## Elastic constant C12 and Young's modulus for a set of crystals of space group R-3m

Calculations with SevenNet-0 in SevenNet 0.13.0 supply the elastic constant C12 and Young's modulus of 14 crystals of space group R-3m, and these values make up the table below. The mean atomic mass requires no calculation of the kind described above, since it is fixed by the formula.

| crystal | C12 (GPa) | Young's modulus (GPa) | mean atomic mass (u) |
|---|---|---|---|
| AlCuO2 | 74 | 184 | 30.6 |
| Sc3GaN4 | 155 | 263 | 32.6 |
| ZnBeS2 | 38 | 96 | 34.6 |
| Rb2Al2SO3 | 57 | 74 | 38.1 |
| Ni4RuSi10 | 138 | 51 | 41.1 |
| AlAgO2 | 83 | 138 | 41.7 |
| Na2Sn2O3 | 22 | 39 | 47.3 |
| Mg6ZnSe7 | 51 | 72 | 54.6 |
| Ni5Cu3 | 142 | 169 | 60.5 |
| Co5Cu3 | 122 | 138 | 60.7 |
| AlAuO2 | 93 | 155 | 64.0 |
| Zr5Hf2N7 | 194 | 264 | 65.1 |
| NaAg4P2 | 81 | 31 | 73.8 |
| Ba4TlCdSn2 | 16 | 15 | 137.9 |

Among these crystals, Zr5Hf2N7 has the highest Young's modulus and Ba4TlCdSn2 the lowest. A higher Young's modulus is generally accompanied by a higher elastic constant C12 in this table. One exception is AlCuO2. Its Young's modulus of 184 GPa exceeds the 51 GPa of Ni4RuSi10, while its elastic constant C12, at 74 GPa, is lower than that of Ni4RuSi10, at 138 GPa. The series AlCuO2 184 GPa, AlAgO2 138 GPa, AlAuO2 155 GPa differs only in one element, taken from successive rows of the same group. Along it, the Young's modulus does not vary monotonically.